The values of transverse speed of sound, bulk modulus and shear modulus shown here for 14 crystals that contain titanium were obtained from calculations with MACE-MPA-0, run in MACE.

\begin{tabular}{lrrrr}
\hline
crystal & structure & transverse speed of sound (km/s) & bulk modulus (GPa) & shear modulus (GPa) \\
\hline
Cs2TiCl6 & Fm-3m & 1.208 & 7 & 4.3 \\
TiAl3 & Cu3Au type & 4.392 & 115 & 66.4 \\
Zr3TiN4O2 & Amm2 & 2.378 & 131 & 22.3 \\
ZrTi2NbSi8 & Pmm2 & 4.593 & 153 & 97.7 \\
TiNi2O4 & spinel & 3.797 & 169 & 73.2 \\
Ti2Sn3O10 & Cmmm & 3.956 & 179 & 89.9 \\
TiWN & P3m1 & 1.913 & 193 & 41.5 \\
TiCrC & P3m1 & 3.921 & 193 & 85.0 \\
TiNbO4 & Pmn2\_1 & 3.904 & 195 & 75.1 \\
ZrHfTi2Cr2N6 & C2 & 3.539 & 220 & 94.9 \\
ZrTi4N5 & Immm & 4.915 & 246 & 139.2 \\
HfTiNbN3 & Imm2 & 3.129 & 263 & 90.5 \\
HfTi3C2N2 & Pmmm & 5.192 & 280 & 200.1 \\
Ti4C3N & Pm-3m & 6.475 & 289 & 209.8 \\
\hline
\end{tabular}

The highest bulk modulus in the table belongs to Ti4C3N (289 GPa), the lowest to Cs2TiCl6 (7 GPa). On the whole, bulk modulus and shear modulus rise together in this table: where the bulk modulus is higher, the shear modulus is mostly higher too. The comparison of TiNbO4 with ZrTi2NbSi8 runs against the tendency: the bulk modulus of TiNbO4 is higher (195 GPa against 153 GPa), whereas its shear modulus is lower (75.1 GPa against 97.7 GPa). Of the crystals in the table, 7 contain nitrogen. Their mean bulk modulus is 232 GPa, against 144 GPa for the others. These results do not tell us whether all of the crystals can be made. Some of them exist only on paper.